# Table of calculated formation energy, band gap and density: crystals that contain sulfur

Below are 15 crystals that contain sulfur, each with its formation energy, band gap and density as calculated with optB86b-vdW in VASP 6.6.1.

| crystal | structure | formation energy (eV/atom) | band gap (eV) | density (g/cm³) |
|---|---|---|---|---|
| WMoSe2S2 | P-6m2 | -0.793 | 0.62 | 7.245 |
| Zn2AlAgSe2S2 | Fmm2 | -0.745 | 1.38 | 4.582 |
| Mg5Se3S2 | I-4m2 | -1.392 | 2.77 | 2.821 |
| Bi4Te4SeS | P2/m | -0.322 | 0.17 | 7.533 |
| ReWTe2S2 | P3m1 | -0.255 | 0.00 | 8.962 |
| Zn2AlAgS4 | I-42m | -0.881 | 1.81 | 3.998 |
| InS | rock salt | -0.553 | 0.00 | 5.428 |
| InS | I4/mcm | -0.556 | 0.15 | 4.890 |
| HgGeS | P3m1 | -0.226 | 0.41 | 6.635 |
| WSnS4 | P-3m1 | -0.521 | 0.00 | 5.935 |
| Zn5Se3S2 | I-4m2 | -0.760 | 1.41 | 4.806 |
| InTl3S4 | I422 | -0.284 | 0.00 | 6.920 |
| Al4TeSeS2 | P3m1 | -0.728 | 0.51 | 3.168 |
| AlGa2Ag3S6 | P31m | -0.604 | 1.02 | 5.060 |
| SnSeS | P3m1 | -0.459 | 0.32 | 5.166 |

Averaged over the 3 crystals that contain zinc, the band gap is 1.53 eV, compared with 0.50 eV for the rest. Ranking the crystals by band gap and by formation energy gives broadly opposite orders, with a larger band gap usually meaning a lower formation energy. HgGeS departs from this tendency: its band gap is larger than that of InS (rock salt) (0.41 eV against 0.00 eV), yet its formation energy is higher (-0.226 eV/atom against -0.553 eV/atom).